GPAW calculations with PBE provided the maximum atomic spin moment, degree of spin polarisation near the Fermi level and density of states near the Fermi level of the 13 crystals that contain barium in the table.

\begin{tabular}{lrrrr}
\hline
crystal & structure & max. spin moment of an atom (μB) & degree of spin polarisation (\%) & DOS within 0.2 eV of the Fermi level (states/eV per atom) \\
\hline
Ba2TiVO6 & P4/mmm & 0.9 & 84.8 & 0.241 \\
BaCaRu2O6 & Imm2 & 1.4 & 57.5 & 0.387 \\
Ba2VAlSe6 & P4/mmm & 1.0 & 49.5 & 0.747 \\
BaSrCrBiSe6 & F-43m & 2.4 & 46.0 & 0.883 \\
Ba2TaRuO6 & P4/mmm & 0.8 & 38.8 & 0.285 \\
BaMn2P2 & I4/mmm & 1.5 & 36.7 & 0.612 \\
Ba2VMoO6 & P4/mmm & 1.1 & 24.0 & 0.392 \\
Ba2TiRuO6 & P4/mmm & 0.5 & 18.3 & 0.382 \\
BaCoNiAs2 & I-4m2 & 0.9 & 13.6 & 0.908 \\
BaCaRu2O6 & Amm2 & 1.3 & 5.9 & 0.453 \\
BaMnIrAs2 & I-4m2 & 2.7 & 5.8 & 0.522 \\
BaHfTi2O6 & P4/mmm & 0.1 & 4.9 & 0.490 \\
BaSrRu2O6 & P4/mmm & 1.3 & 2.6 & 0.470 \\
\hline
\end{tabular}

The highest and lowest values of the degree of spin polarisation near the Fermi level are those of Ba2TiVO6 (84.8 %) and BaSrRu2O6 (2.6 %). No clear relation between the density of states near the Fermi level and the degree of spin polarisation near the Fermi level is apparent in the table. BaCaRu2O6 (Imm2) and Ba2VMoO6 have nearly the same density of states near the Fermi level (0.387 states/eV per atom and 0.392 states/eV per atom) but clearly different values of degree of spin polarisation near the Fermi level (57.5 % and 24.0 %). For the 3 crystals that contain vanadium, the degree of spin polarisation near the Fermi level averages 52.8 %. The remaining crystals average 23.0 %.